## Calculated band gap, electron affinity and ionisation energy of films that contain indium

Using VASP 6.6.1, the band gap, electron affinity and ionisation energy of 7 films that contain indium were calculated with LAK. The results are tabulated below. The geometries used here were obtained from an earlier relaxation with PBEsol.

| crystal | crystal structure | film | band gap (eV) | electron affinity (eV) | ionisation energy (eV) |
|---|---|---|---|---|---|
| YInN2(001) | I4_1/amd | 11.6 Å | 0.47 | 3.387 | 3.857 |
| Sc5Al3In2N10(11-20) | – | 8 Å, In at the surface | 0.51 | 3.295 | 3.805 |
| ScInN2(001) | I4_1/amd | 6.8 Å | 0.59 | 3.340 | 3.928 |
| AlIn2Sb2P(010) | Imm2 | 11.0 Å | 0.64 | 4.009 | 4.651 |
| Al2GaInP4(010) | Cm | 5.9 Å | 0.94 | 4.860 | 5.800 |
| InAgO2(11-20) | R-3m | 4.9 Å | 0.96 | 4.282 | 5.239 |
| GaInS2(100) | Pmn2_1 | 7.6 Å | 1.68 | 4.354 | 6.037 |

The electron affinity is largest for Al2GaInP4(010) and smallest for Sc5Al3In2N10(11-20), with values of 4.860 eV and 3.295 eV respectively. Crystals with a higher ionisation energy mostly have a larger electron affinity as well. Not all crystals follow this pattern. For ScInN2(001), the ionisation energy is 3.928 eV and thus higher than the 3.857 eV of YInN2(001), while the electron affinity of ScInN2(001) (3.340 eV) is smaller than that of YInN2(001) (3.387 eV). Among the listed crystals, 3 contain nitrogen. Their mean electron affinity is 3.341 eV, compared with 4.376 eV for the rest.